## Shear modulus, lattice parameter c, volume per atom and bulk modulus across crystals of space group F222 that contain silicon, calculated values

I ran SevenNet-l3i5 calculations in SevenNet 0.13.0 for 8 crystals of space group F222 that contain silicon and collected their shear modulus, lattice parameter c, volume per atom and bulk modulus in the table below.

| crystal | shear modulus (GPa) | c (Å) | volume per atom (Å³) | bulk modulus (GPa) |
|---|---|---|---|---|
| TiTaSi2Ge2 | 78 | 8.7932 | 15.48 | 153 |
| HfTiSi4 | 63 | 8.8230 | 15.12 | 149 |
| TiWSi2Ge2 | 68 | 8.7958 | 15.02 | 156 |
| MoSiGe | 63 | 8.7804 | 14.65 | 170 |
| TiNbSi4 | 69 | 8.6950 | 14.50 | 160 |
| TiVSi2Ge2 | 72 | 8.5520 | 14.27 | 135 |
| VSiGe | 78 | 8.5769 | 13.84 | 172 |
| TiVSi4 | 67 | 8.4960 | 13.28 | 147 |

Volume per atom and lattice parameter c broadly move together. Most crystals with a larger volume per atom also have a larger lattice parameter c. Not every crystal fits. Compared with HfTiSi4, TiTaSi2Ge2 has a larger volume per atom (15.48 Å³ versus 15.12 Å³) but a smaller lattice parameter c (8.7932 Å versus 8.8230 Å). No crystal in the table exceeds HfTiSi4 in lattice parameter c (8.8230 Å), and none falls below TiVSi4 (8.4960 Å).